**Transverse speed of sound, Drude plasma energy and phonon-limited resistivity at 300 K of crystals that contain zirconium**

Below are 16 crystals that contain zirconium. The transverse speed of sound, Drude plasma energy and phonon-limited resistivity at 300 K shown for them are PBEsol results from the unnamed code.

```
crystal,transverse speed of sound (km/s),Drude plasma energy (eV),resistivity from phonons at 300 K (μΩ cm)
ZrTaB2 (P4/mmm),3.743,6.3,6.2
Zr2HfC2N (P3m1),4.575,5.2,11.2
ZrN (rock salt),4.697,8.9,11.3
Zr3CN2 (Immm),4.888,6.9,12.5
Zr2HfCN2 (P3m1),4.393,7.1,13.7
ZrVN (P4/nmm),4.504,5.0,14.4
ZrHfC2 (P4/mmm),4.278,3.3,15.7
Zr2Hf2O (P4/mmm),2.680,4.9,18.4
ZrHfCO (P4/mmm),3.607,6.9,20.5
Zr2AlSi2 (Immm),4.033,4.2,21.9
ZrHfTiN3 (I4mm),4.298,7.0,24.2
ZrTiVC2 (R3m),3.499,3.6,26.2
ZrHfCN (P3m1),3.900,4.4,26.4
Zr3C2 (P-3m1),3.154,3.4,29.7
ZrTe (NiAs type),2.904,2.7,29.9
ZrHfSiGe (P4/mmm),2.471,2.6,35.5
```

In the table, Zr3CN2 has the highest transverse speed of sound. That value is 4.888 km/s. At the other end sits ZrHfSiGe, with 2.471 km/s. Now compare the phonon-limited resistivity at 300 K with the transverse speed of sound. Crystals whose phonon-limited resistivity at 300 K is higher mostly have a lower transverse speed of sound. This is a tendency, not a strict rule. Not every pair follows this. For ZrVN, the phonon-limited resistivity at 300 K is 14.4 μΩ cm, above the 6.2 μΩ cm of ZrTaB2. But the transverse speed of sound of ZrVN is 4.504 km/s, which is higher than the 3.743 km/s of ZrTaB2. 7 of the crystals contain nitrogen. Their average transverse speed of sound comes to 4.465 km/s. The other crystals average 3.374 km/s.

A word of caution. Some of these crystals exist only on paper. Calculations of this kind cannot tell whether they can be made.